## Calculated maximum shift of a host atom and outward shift of the neighbours for point defects in crystals that contain gallium

For 14 point defects in crystals that contain gallium, the maximum shift of a host atom and outward shift of the neighbours were computed at the PBEsol level in VASP 6.6.1 and are listed here.

```
crystal,crystal structure,defect,max. shift of a host atom (Å),mean outward shift of neighbours (Å)
AlGa2InAs4,Pm,"In-on-Ga antisite (site 1 of 2), cell of 32 atoms",0.143,0.13
Ga2CdGeN4,I-4,"Ga-on-Ge antisite, cell of 32 atoms",0.058,0.06
GaIn4P5,R3m,"Ga-on-P antisite (site 2 of 5), cell of 30 atoms",0.126,0.05
AlGaO3,Cm,"Ga vacancy (4-fold site), cell of 29 atoms",0.140,0.01
AlGa2P3,I-4m2,"Ga-on-Al antisite, cell of 30 atoms",0.006,-0.01
GaAs,zinc blende,"Ga-on-As antisite, cell of 32 atoms",0.015,-0.02
Al2Ga2SiO8,C2/m,"O vacancy (next to 2 Al and 1 Si), cell of 25 atoms",0.093,-0.04
GaIn3As2P2,P3m1,"As vacancy (next to 1 Ga and 3 In), cell of 31 atoms",0.462,-0.14
Ga2In2SbP3,Cmm2,"Ga-on-Sb antisite, cell of 32 atoms",0.292,-0.15
GaInP2,P3m1,"P vacancy (next to 3 Ga and 1 In), cell of 35 atoms",0.856,-0.16
Al2GaInN4,Pm,"Al-on-In antisite, cell of 32 atoms",0.210,-0.20
Ga4As3P,P-43m,"As vacancy, cell of 31 atoms",0.289,-0.27
Ga2InSb3,I-4m2,"Ga vacancy, cell of 29 atoms",0.453,-0.38
AlGa3Sb3As,R3m,"Sb vacancy (site 3 of 3), −1.5% biaxial strain in the (0001) plane, cell of 31 atoms",0.610,-0.43
```

Crystals with a larger maximum shift of a host atom mostly had a smaller outward shift of the neighbours, though not in every case. The In-on-Ga antisite in AlGa2InAs4 and the Ga-on-As antisite in GaAs went against the tendency. The maximum shift of a host atom was larger for the In-on-Ga antisite in AlGa2InAs4 (0.143 Å) than for the Ga-on-As antisite in GaAs (0.015 Å), while the outward shift of the neighbours of the In-on-Ga antisite in AlGa2InAs4 (0.13 Å) was larger than that of the Ga-on-As antisite in GaAs (-0.02 Å). The trend also failed for the As vacancy in GaIn3As2P2 and the Al-on-In antisite in Al2GaInN4. Although the As vacancy in GaIn3As2P2 had a larger maximum shift of a host atom than the Al-on-In antisite in Al2GaInN4 (0.462 Å vs. 0.210 Å), the outward shift of the neighbours of the As vacancy in GaIn3As2P2 (-0.14 Å) was larger than that of the Al-on-In antisite in Al2GaInN4 (-0.20 Å). The maximum shift of a host atom ranged from 0.006 Å for the Ga-on-Al antisite in AlGa2P3 to 0.856 Å for the P vacancy in GaInP2. Taking only the 3 crystals that contain antimony gave a mean maximum shift of a host atom of 0.452 Å. The other crystals averaged 0.218 Å.